The table below lists the minimum direct gap and density of 16 crystals that contain zinc, as calculated with LAK in VASP 6.6.1. The mean atomic mass is included for reference. It is fixed by the formula and does not come from the calculations.

| crystal | structure | minimum direct gap (eV) | density (g/cm³) | mean atomic mass (u) |
|---|---|---|---|---|
| MgZn3S4 | Pmm2 | 3.276 | 3.46 | 44 |
| ZnS | wurtzite | 3.058 | 3.97 | 49 |
| Mg3ZnSi2Ge2O12 | P1 | 4.018 | 4.08 | 27 |
| CaZnO2 | I4_1/amd | 3.666 | 4.66 | 34 |
| MgZn3Te4 | Pmm2 | 1.987 | 4.86 | 91 |
| ZnSe | zinc blende | 2.135 | 5.04 | 72 |
| ZnInAsSe | R3m | 0.821 | 5.12 | 84 |
| ZnCdSe2 | R3m | 1.407 | 5.17 | 84 |
| MgZnO2 | P4/mmm | 3.821 | 5.19 | 30 |
| Zn2TeSe | P3m1 | 1.156 | 5.21 | 84 |
| ZnTe | zinc blende | 1.749 | 5.30 | 96 |
| HfZnP2 | R3m | 1.980 | 5.38 | 76 |
| Zn4SiSnO8 | F-43m | 2.232 | 5.82 | 38 |
| Zn2Hg2SeS3 | P3m1 | 0.746 | 5.95 | 88 |
| ZnO | rock salt | 2.918 | 6.68 | 41 |
| ZnPb2O3 | C2/m | 2.203 | 7.05 | 88 |

Crystals with a higher mean atomic mass are generally found to have a smaller minimum direct gap, although the trend is not followed in every case. An exception to this is found in MgZn3Te4 and ZnInAsSe. The mean atomic mass of MgZn3Te4 is higher (91 u against 84 u), yet its minimum direct gap is larger, at 1.987 eV compared with 0.821 eV. Of the crystals listed, Mg3ZnSi2Ge2O12 has the largest minimum direct gap (4.018 eV), while Zn2Hg2SeS3 has the smallest minimum direct gap (0.746 eV).

The calculations do not decide whether all the crystals can be made, and some of them have not been made at all.